A table of crystals of space group P6/mmm with their linear thermal expansion coefficient at 300 K, elastic constant C12 and elastic constant C33

For this exercise, the linear thermal expansion coefficient at 300 K, elastic constant C12 and elastic constant C33 of 8 crystals of space group P6/mmm were calculated with PBEsol, using VASP 6.6.1, and collected in the table below. The mean atomic mass needed no calculation of the kind described above, since it followed from the formula alone.

\begin{tabular}{lrrrr}
\hline
crystal & linear thermal expansion at 300 K (×10⁻⁶/K) & C12 (GPa) & mean atomic mass (u) & C33 (GPa) \\
\hline
CaPt5 & 7.89 & 131.65 & 169.25 & 405 \\
NaHg2 & 40.81 & 33.55 & 141.39 & 46 \\
LaGa2 & 11.88 & 41.34 & 92.79 & 106 \\
LaCu5 & 14.10 & 83.45 & 76.11 & 168 \\
LuCo3B2 & 7.43 & 108.83 & 62.23 & 350 \\
ScHf3B8 & 4.84 & 56.32 & 55.58 & 470 \\
Y3ZrB8 & 5.74 & 47.57 & 37.04 & 364 \\
Y3ScB8 & 5.97 & 47.35 & 33.18 & 350 \\
\hline
\end{tabular}

Of all entries, NaHg2 had the largest linear thermal expansion coefficient at 300 K (40.81 ×10⁻⁶/K) and ScHf3B8 the smallest linear thermal expansion coefficient at 300 K (4.84 ×10⁻⁶/K). As a rule, though not without exceptions, the crystals with the higher elastic constant C33 were those with the smaller linear thermal expansion coefficient at 300 K. One exception was CaPt5. Its elastic constant C33 of 405 GPa was higher than the 350 GPa of Y3ScB8, but its linear thermal expansion coefficient at 300 K of 7.89 ×10⁻⁶/K was larger than the 5.97 ×10⁻⁶/K of Y3ScB8. The 4 crystals that contain boron had a mean linear thermal expansion coefficient at 300 K of 6.00 ×10⁻⁶/K, against 18.67 ×10⁻⁶/K for the rest.